Calculated maximum zone-centre phonon frequency without LO shift, minimum optical phonon frequency and lattice parameter a for crystals with the half-Heusler structure

This table collects calculated maximum zone-centre phonon frequency without LO shift, minimum optical phonon frequency and lattice parameter a for 11 crystals with the half-Heusler structure, obtained with PBEsol in VASP 6.6.1.

```
crystal,"max. phonon at Γ, no LO shift (cm⁻¹)",min. optical phonon at Γ (cm⁻¹),a (Å)
ZnHgP,127.79,77.2,6.213
CsRbO,154.96,100.1,6.894
HgPtSi,170.24,148.2,6.128
CeSeO,228.75,58.5,6.229
NbPtSi,245.43,215.3,5.945
PtWSi,256.04,177.4,5.880
TiSeO,268.70,-148.2,5.660
NiSiGe,273.60,226.5,5.539
NaAlSi,334.15,261.6,6.245
NbCoSi,338.80,292.9,5.570
NaZnN,402.82,225.8,5.276
```

The lattice parameter a ranges from 5.276 Å for NaZnN to 6.894 Å for CsRbO. The lattice parameter a and the maximum zone-centre phonon frequency without LO shift tend to move in opposite directions: a larger lattice parameter a usually goes with a lower maximum zone-centre phonon frequency without LO shift. Compared with NbPtSi, NaAlSi has a larger lattice parameter a (6.245 Å against 5.945 Å) but a higher maximum zone-centre phonon frequency without LO shift (334.15 cm⁻¹ against 245.43 cm⁻¹), which runs against the trend.

Imaginary phonon frequencies are given as negative values in the table. Their presence indicates that this form of the structure is not stable.